Table of calculated elastic constant C11, elastic constant C33 and volume per atom: crystals that contain germanium

This table gives calculated values, not measured ones: the elastic constant C11, elastic constant C33 and volume per atom of 8 crystals that contain germanium, obtained with PET-OMat-S in UPET 0.3.1.

<table>
<tr><th>crystal</th><th>structure</th><th>C11 (GPa)</th><th>C33 (GPa)</th><th>volume per atom (Å³)</th></tr>
<tr><td>MgGeO3</td><td>R-3</td><td>331.6</td><td>266.7</td><td>10.1</td></tr>
<tr><td>Cu7SiGe</td><td>P3m1</td><td>211.5</td><td>226.8</td><td>12.4</td></tr>
<tr><td>GdV2Ge2</td><td>I4/mmm</td><td>133.3</td><td>219.0</td><td>17.7</td></tr>
<tr><td>ZrNiGe2</td><td>P4/nmm</td><td>179.9</td><td>163.8</td><td>16.3</td></tr>
<tr><td>Pd4SiGe</td><td>P-6m2</td><td>199.3</td><td>176.5</td><td>14.9</td></tr>
<tr><td>Co3Ge2S2</td><td>R-3m</td><td>183.7</td><td>210.2</td><td>13.9</td></tr>
<tr><td>Li2CdSiGe2</td><td>R3m</td><td>76.4</td><td>88.0</td><td>19.4</td></tr>
<tr><td>LaCoAuGe2</td><td>I-4m2</td><td>158.0</td><td>159.2</td><td>19.4</td></tr>
</table>

The table shows a tendency for the volume per atom to decrease as the elastic constant C11 increases. The tendency does not hold between Pd4SiGe and Co3Ge2S2: the elastic constant C11 is 199.3 GPa for Pd4SiGe and 183.7 GPa for Co3Ge2S2, but the volume per atom is 14.9 Å³ for Pd4SiGe and 13.9 Å³ for Co3Ge2S2, so Pd4SiGe has the larger volume per atom.